## Calculated effective hole mass, effective electron mass and band gap for crystals that contain oxygen

For 6 crystals that contain oxygen, the table reports the effective hole mass, effective electron mass and band gap, computed at the r2SCAN level in GPAW. Mean atomic masses are included for reference. They follow from the formula of each crystal.

```
crystal            hole mass (mₑ)  electron mass (mₑ)  band gap (eV)  mean atomic mass (u)
Ca4As2O (I4/mmm)              0.5               0.302          1.596                  46.6
MgZn2CdO4 (Amm2)              0.7               0.231          1.139                  41.4
In2CoAg3O6 (C2/m)             1.0               0.410          1.032                  59.0
TiGeSn2O8 (Cmm2)              1.6               1.062          2.361                  40.5
SiSn3O8 (P2/m)                1.6               0.254          2.253                  42.7
GeO2 (Pbca)                   3.5               0.251          2.742                  34.9
```

The band gap ranges from 1.032 eV for In2CoAg3O6 to 2.742 eV for GeO2. The band gap and the mean atomic mass broadly move in opposite directions: where the band gap is larger, the mean atomic mass is usually lower. The tendency does not hold for Ca4As2O and MgZn2CdO4. Although the band gap of Ca4As2O is larger (1.596 eV compared with 1.139 eV), its mean atomic mass, 46.6 u, is higher than that of MgZn2CdO4, 41.4 u.